## Crystals of space group Cm, effective electron mass, density and minimum direct gap from calculation

Listed are 16 crystals of space group Cm with their effective electron mass, density and minimum direct gap, as calculated with PBEsol in VASP.

```
crystal      electron mass (mₑ)  density (g/cm³)  minimum direct gap (eV)
Al3GaSb3As                  0.1              4.5                    0.377
Ga5InAs3P3                  0.1              4.9                    0.645
Mg2ZnHg2Te5                 0.1              5.9                    0.671
GaIn2P3                     0.1              4.6                    0.739
Cd5SeS4                     0.1              5.0                    0.835
Al2GaIn3N6                  0.1              5.8                    0.872
Y2GaIn3N6                   0.2              6.0                    1.055
Cd3PbTe2Se2                 0.2              6.2                    1.216
Na3AgH4O4                   0.4              3.3                    1.225
Zn3PbTe2Se2                 0.2              6.1                    1.234
Si4SnC5                     0.3              4.3                    1.277
Mg4Te2SeS                   0.2              3.4                    1.509
MgSiGeSnN4                  0.6              4.9                    1.575
Cd2Bi2S4IBr                 0.3              6.4                    1.731
YAlGa4N6                    0.2              5.5                    2.250
MgZn2Be2O5                  0.4              4.4                    2.293
```

Na3AgH4O4 has the lowest density (3.3 g/cm³), and Cd2Bi2S4IBr the highest (6.4 g/cm³). Across the table, effective electron mass does not follow density in any evident way. Averaged over the 3 crystals that contain cadmium, the density is 5.9 g/cm³, compared with 4.9 g/cm³ for the rest.